Using PBEsol as implemented in the unnamed plane-wave code, we computed the formation energy, density and mean nearest-neighbour distance of 8 crystals of two elements. The table below summarizes these values. The mean atomic mass listed here is fixed by the formula and is therefore not an outcome of the calculations.

| crystal | formation energy (eV/atom) | density (g/cm³) | mean atomic mass (u) | mean nearest-neighbour distance (Å) |
|---|---|---|---|---|
| Hf3Ta (Pmm2) | 0.1304 | 14.51 | 179 | 2.95 |
| CuAu3 (Pmm2) | 0.0159 | 17.17 | 164 | 2.76 |
| Cu2Sn3 (P6_3/mmc) | -0.0238 | 7.91 | 97 | 2.63 |
| Ta2Ag (CdI2 type) | 0.3685 | 14.84 | 157 | 2.61 |
| HfP (P6_3/mmc) | -1.3732 | 9.93 | 105 | 2.57 |
| Ga2Ru (Fddd) | -0.4393 | 9.60 | 80 | 2.55 |
| NbCo2 (P6_3/mmc) | -0.2006 | 9.54 | 70 | 2.48 |
| Ge3As4 (P6_3/m) | 0.2184 | 4.67 | 74 | 2.47 |

Among these crystals, CuAu3 has the highest density at 17.17 g/cm³, while Ge3As4 has the lowest at 4.67 g/cm³. In general, the mean atomic mass is higher where the density is higher, although the trend is not strict. The trend does not hold for CuAu3 and Hf3Ta. Although the density of CuAu3, 17.17 g/cm³, is higher than that of Hf3Ta, 14.51 g/cm³, its mean atomic mass is lower, at 164 u against 179 u. The atoms of Hf3Ta take up more space than those of CuAu3, at 20.50 Å³ compared with 15.82 Å³, and this outweighs their greater mass, making Hf3Ta the less dense crystal.